Density and band gap: results for crystals that contain oxygen

For 8 crystals that contain oxygen, density and band gap were calculated with PBE using VASP 6.6.1. The results are listed below.

```json
[
  {"crystal": "NaHO (P2_1/m)", "density (g/cm³)": 1.97, "band gap (eV)": 2.9},
  {"crystal": "Si3GeO8 (P-4m2)", "density (g/cm³)": 2.16, "band gap (eV)": 4.6},
  {"crystal": "TiO2 (P6_422)", "density (g/cm³)": 2.19, "band gap (eV)": 3.3},
  {"crystal": "Cs3As5O9 (P31m)", "density (g/cm³)": 3.71, "band gap (eV)": 3.1},
  {"crystal": "NaLiNbO2 (Cm)", "density (g/cm³)": 3.97, "band gap (eV)": 0.0},
  {"crystal": "MgCu3O4 (Cm)", "density (g/cm³)": 4.89, "band gap (eV)": 0.0},
  {"crystal": "FeNi4GeO8 (F-43m)", "density (g/cm³)": 5.67, "band gap (eV)": 0.0},
  {"crystal": "Ta3WO8 (Cmmm)", "density (g/cm³)": 9.98, "band gap (eV)": 0.0}
]
```

Ta3WO8 has the highest density, 9.98 g/cm³, and NaHO the lowest, 1.97 g/cm³. Band gap and density tend to move in opposite directions: where band gap is larger, density is usually lower. The tendency does not hold for TiO2 and NaHO. With band gap values of 3.3 eV and 2.9 eV, the density of TiO2 is higher: 2.19 g/cm³ against 1.97 g/cm³.

With PBE, calculated band gaps tend to fall below measured values.